The table lists maximum gap near the Fermi level and change in volume per atom for 6 sulfur-doped crystals that contain phosphorus. All values were calculated at the r2SCAN+rVV10 level with the unnamed plane-wave code.

| crystal | crystal structure | defect | max. gap near the Fermi level (eV) | change in volume (%) |
|---|---|---|---|---|
| Al4CdP4Se | R3m | S-doped, cell of 40 atoms | 1.90 | -0.6 |
| Al3As2P | P3m1 | S-doped, cell of 24 atoms | 1.40 | -0.5 |
| Ga2AsP | R3m | S-doped, cell of 32 atoms | 1.06 | 0.4 |
| BaCd2P2 | P-3m1 | S-doped, cell of 30 atoms | 0.96 | 0.4 |
| CdGeP2 | I-42d | S-doped, cell of 32 atoms | 0.91 | 0.7 |
| Cd2Si2As3P | C2 | S-doped, cell of 32 atoms | 1.05 | 0.7 |

A larger change in volume per atom mostly goes with a smaller maximum gap near the Fermi level here. S-doped Cd2Si2As3P breaks the pattern when set beside S-doped BaCd2P2. Its change in volume per atom is larger (0.7 % against 0.4 %). Its maximum gap near the Fermi level, however, is larger (1.05 eV against 0.96 eV).